The 15 crystals of three elements below are listed with their transverse speed of sound and longitudinal speed of sound, computed by PET-OMat-S in UPET.

\begin{tabular}{lrrr}
\hline
crystal & structure & transverse speed of sound (km/s) & longitudinal speed of sound (km/s) \\
\hline
Ta2NbC3 & Cmmm & 3.804 & 6.70 \\
TiTaW2 & Cmm2 & 1.948 & 4.33 \\
CoPd3Ge2 & Amm2 & 1.956 & 4.33 \\
CaY2Ge2 & P4/mbm & 2.779 & 4.80 \\
TaNbC2 & C2/m & 3.985 & 6.96 \\
ThSbTe & P4/nmm & 1.966 & 3.61 \\
In5As3P2 & Imm2 & 2.369 & 4.21 \\
Pt4GeSe5 & R-3m & 1.642 & 3.66 \\
NiCu2Ir & P3m1 & 2.478 & 4.84 \\
Fe2CoPt & Pmmm & 2.157 & 4.66 \\
TaVNi6 & Pmm2 & 2.912 & 5.67 \\
Mo6SiGe & F4\_132 & 3.531 & 6.45 \\
Sr2PdPt3 & R-3m & 1.935 & 3.72 \\
YIn3N4 & Cmmm & 3.371 & 6.14 \\
Pb4SeS3 & Pm-3m & 1.824 & 3.30 \\
\hline
\end{tabular}

A higher longitudinal speed of sound mostly goes with a higher transverse speed of sound in these crystals. Counter to this, TiTaW2 combines a higher longitudinal speed of sound than ThSbTe (4.33 km/s against 3.61 km/s) with a lower transverse speed of sound (1.948 km/s against 1.966 km/s).

Crystals that contain tantalum (4 in the table) average 5.92 km/s in longitudinal speed of sound, against 4.52 km/s for the others. Extremes of longitudinal speed of sound: maximum 6.96 km/s (TaNbC2), minimum 3.30 km/s (Pb4SeS3).